### Values of volume per atom and formation energy for crystals that contain copper

With PBEsol in VASP, the volume per atom and formation energy were calculated for 9 crystals that contain copper, and the table collects the results. The mean atomic mass is not a result of the calculations but follows from the formula.

| crystal | structure | volume per atom (Å³) | formation energy (eV/atom) | mean atomic mass (u) |
|---|---|---|---|---|
| CuSn8Sb | C222 | 25.9 | 0.02 | 113.50 |
| In4Cu | I4_1/a | 22.4 | 0.02 | 104.57 |
| NaCu4S4 | P-3m1 | 16.4 | −0.42 | 45.05 |
| Ta3Cu2 | P-3m1 | 16.3 | 0.47 | 133.99 |
| Al10CuW | R-3 | 15.3 | −0.01 | 43.10 |
| Al8CoCu2Rh | P422 | 14.4 | −0.37 | 42.07 |
| Al2Cu3Ag | P3m1 | 13.6 | −0.04 | 58.75 |
| InCo3CuAg | P3m1 | 13.1 | 0.35 | 77.17 |
| CoNi2Cu2Pt | P3m1 | 11.7 | 0.06 | 83.08 |

Of the crystals listed, Ta3Cu2 has the highest formation energy, at 0.47 eV/atom, and NaCu4S4 the lowest formation energy, at −0.42 eV/atom. Crystals with a higher mean atomic mass tend to have a higher formation energy as well. The tendency does not hold for CuSn8Sb and InCo3CuAg: the mean atomic mass of CuSn8Sb is higher (113.50 u against 77.17 u), but its formation energy, 0.02 eV/atom, is lower than that of InCo3CuAg, 0.35 eV/atom.